In the table below are the band gap and mean nearest-neighbour distance of 17 crystals of space group Pmma that contain oxygen. These values were not taken from elsewhere but calculated by us with PBEsol in VASP 6.6.1. We list the mean atomic mass only for reference, since it follows from the chemical formula and not from the calculations.

\begin{tabular}{lrrr}
\hline
crystal & band gap (eV) & mean nearest-neighbour distance (Å) & mean atomic mass (u) \\
\hline
TaNbB2O8 & 2.92 & 1.5655 & 35.3 \\
HfSnO4 & 2.88 & 1.9709 & 60.2 \\
SnSiO4 & 2.32 & 1.7101 & 35.1 \\
TiGeO4 & 2.09 & 1.9005 & 30.7 \\
AlHgNO & 1.93 & 1.8621 & 64.4 \\
LaZrNO2 & 1.31 & 2.1432 & 55.2 \\
LaHfNO2 & 1.27 & 2.1362 & 72.7 \\
Sr2SiGeO6 & 1.04 & 1.9959 & 37.2 \\
YZrNO2 & 0.87 & 2.0896 & 45.2 \\
LaTiNO2 & 0.72 & 2.0690 & 46.6 \\
HfWO5 & 0.16 & 1.9150 & 63.2 \\
LaGeNO2 & 0.00 & 2.0447 & 51.5 \\
BaSrRu2O6 & 0.00 & 2.1000 & 52.3 \\
NbWCO & 0.00 & 2.0936 & 76.2 \\
InAg3O2 & 0.00 & 2.1037 & 78.4 \\
MgZnCd2O4 & 0.00 & 2.2560 & 47.3 \\
Sr6GeSnO2 & 0.00 & 2.6941 & 74.9 \\
\hline
\end{tabular}

There is a general tendency for the band gap to be smaller where the mean nearest-neighbour distance is larger, even if not every crystal follows it. Against this trend, LaZrNO2 combines a larger mean nearest-neighbour distance than LaGeNO2 (2.1432 Å versus 2.0447 Å) with a band gap that is larger (1.31 eV versus 0.00 eV). Although the mean nearest-neighbour distance of LaZrNO2 (2.1432 Å) is very close to that of InAg3O2 (2.1037 Å), the two differ clearly in band gap, with 1.31 eV against 0.00 eV.